The table below collects the calculated mean nearest-neighbour distance, electron affinity, ionisation energy and band gap of 6 films that contain aluminium, obtained with PBE in VASP 6.6.1.

| crystal | crystal structure | film | mean nearest-neighbour distance (Å) | electron affinity (eV) | ionisation energy (eV) | band gap (eV) |
|---|---|---|---|---|---|---|
| GaAlSb2(11-20) | P3m1 | 11.0 Å | 2.6730 | 3.873 | 4.822 | 0.950 |
| AlSb(11-20) | wurtzite | 4.4 Å | 2.6451 | 3.780 | 5.307 | 1.527 |
| AlIn2As3(010) | Cc | 12.8 Å | 2.5356 | 4.172 | 5.018 | 0.846 |
| GaAlP2(100) | P-4m2 | 5.8 Å | 2.3576 | 5.033 | 5.558 | 0.525 |
| Sc2Al3N5(11-20) | – | 8 Å, Sc at the surface | 1.9272 | 1.774 | 3.693 | 1.919 |
| Al5B5P2N8(11-20) | – | 7 Å, P at the surface | 1.6526 | 3.618 | 5.306 | 1.687 |

The band gap ranges from 0.525 eV for GaAlP2(100) to 1.919 eV for Sc2Al3N5(11-20). In this table the electron affinity and the band gap place the crystals in exactly opposite orders.